Calculations with GPAW at the r2SCAN level furnish the defect formation energy and gap between filled and empty levels of the 10 point defects in crystals that contain aluminium collected in the following table.

```
crystal      crystal structure                                                defect  defect formation energy (eV)  gap between filled and empty levels (eV)
Al4In2As3P3                 Cm      P-on-Al antisite (site 3 of 4), cell of 36 atoms                         3.220                                      0.45
Al8Sb4As3P                  C2                      F interstitial, cell of 33 atoms                        −2.768                                      0.00
GaAlAs2                    R3m           As vacancy (next to 4 Ga), cell of 31 atoms                         3.578                                      0.00
ScAl2GaSe6                  R3     Ga-on-Al antisite (site 1 of 2), cell of 40 atoms                         1.042                                      0.94
AlAs               zinc blende                   As-on-Al antisite, cell of 54 atoms                         3.948                                      0.45
Al2Ru                     Fddd                     Li interstitial, cell of 25 atoms                         4.825                                      0.00
Al2SiO5                    P-1            Si vacancy (site 1 of 2), cell of 31 atoms                        14.783                                      1.21
Al2GaSb2As                Imm2                   Sb-on-As antisite, cell of 30 atoms                         0.532                                      0.95
AlGa2As3                Cmc2_1                   Ga-on-Al antisite, cell of 24 atoms                         0.368                                      1.23
AlGa2Sb3                  P3m1  Sb vacancy (next to 3 Al and 1 Ga), cell of 23 atoms                         3.624                                      0.00
```

Knowing the defect formation energy of a crystal in this set would tell one little about its gap between filled and empty levels. In what follows the defects carry no charge, and the pure elements serve as the reference for atoms added or removed.